**Poisson's ratio, elastic constant C12 and estimated Vickers hardness of crystals that contain nitrogen**

Each row is one of 9 crystals that contain nitrogen, with its calculated Poisson's ratio, elastic constant C12 and estimated Vickers hardness. The method was PET-MAD-S 1.6+D3(BJ), and the program was UPET 0.3.1.

```
crystal,structure,Poisson's ratio,C12 (GPa),estimated Vickers hardness (GPa)
Sn3N4,P6_3/m,0.3821,112,5
GaIn4N5,R3m,0.3280,105,9
Si3Sn3N8,P-6,0.2838,105,10
Al2PN,R3m,0.2693,61,10
Ga3In2N5,I-4m2,0.2914,60,12
Al5AsN4,I-4,0.2530,99,15
AlGa4N5,R3m,0.2542,119,17
AlGa2N3,P3m1,0.2508,118,18
SiGe5N8,R-3m,0.2048,133,28
```

Where the estimated Vickers hardness is higher, the Poisson's ratio is mostly lower. One exception is Ga3In2N5. Its estimated Vickers hardness is higher than that of Al2PN, 12 GPa against 10 GPa. Yet its Poisson's ratio is higher, 0.2914 against 0.2693. The highest Poisson's ratio belongs to Sn3N4 (0.3821), and the lowest Poisson's ratio to SiGe5N8 (0.2048).